Calculated transverse speed of sound and band gap of crystals of space group Pm-3m that contain chlorine

This table holds the transverse speed of sound and band gap that I calculated for 11 crystals of space group Pm-3m that contain chlorine. The calculations were done with PBE in GPAW.

```
crystal   transverse speed of sound (km/s)  band gap (eV)
Na4Cl3F                               2.72           4.96
Li4BrCl3                              2.81           5.86
CsK3Cl4                               1.88           4.62
Cu4Br3Cl                              1.32           0.00
Na4Br3Cl                              2.02           4.27
Na4I3Cl                               1.67           3.81
K4I3Cl                                1.51           4.06
Na4BrCl3                              2.36           4.74
Li4Br3Cl                              2.33           5.18
Ag4I3Cl                               1.26           0.36
Na4ClF3                               3.06           5.47
```

Of all the crystals, Na4ClF3 has the highest transverse speed of sound, at 3.06 km/s, and Ag4I3Cl has the lowest, at 1.26 km/s. Crystals with a higher transverse speed of sound mostly have a larger band gap as well. Na4Cl3F and Li4Br3Cl are an exception. Na4Cl3F has the higher transverse speed of sound (2.72 km/s against 2.33 km/s). Yet its band gap is smaller, at 4.96 eV against 5.18 eV. For the 3 crystals that contain iodine, the transverse speed of sound averages 1.48 km/s. For all other crystals in the table it averages 2.31 km/s.